## Elastic constant C12, shear modulus and Poisson's ratio of crystals of space group I4/mmm

The table below gives the elastic constant C12, shear modulus and Poisson's ratio of 10 crystals of space group I4/mmm, calculated with PET-OMat-S in UPET.

```
crystal	C12 (GPa)	shear modulus (GPa)	Poisson's ratio
TiNb2CN2	240	145	0.2624
Ti2NbN3	228	134	0.2888
ZrHf4N5	213	134	0.2742
FeCo2Ni	150	83	0.2901
Al2CoNi5	61	78	0.3111
ThNi2Si2	94	73	0.2901
TaAl2Ag	72	44	0.3387
YGa2Ni2C	126	36	0.3658
Ca2ZnP2	32	16	0.3306
Ag4WO4	105	13	0.4349
```

The highest shear modulus in the table belongs to TiNb2CN2 (145 GPa). The lowest shear modulus belongs to Ag4WO4 (13 GPa). On balance, a higher Poisson's ratio goes with a lower shear modulus in this set.

One departure from the trend involves Al2CoNi5 and ThNi2Si2. The Poisson's ratio is 0.3111 for Al2CoNi5 and 0.2901 for ThNi2Si2, whereas the shear modulus is 78 GPa and 73 GPa respectively, so the shear modulus of Al2CoNi5 is higher despite its higher Poisson's ratio. Among the crystals that contain nitrogen, 3 in all, the mean shear modulus comes to 138 GPa, whereas the other entries give a mean of 49 GPa. A near match in Poisson's ratio, 0.2888 for Ti2NbN3 and 0.2901 for ThNi2Si2, does not carry over to the shear modulus, which is 134 GPa and 73 GPa respectively.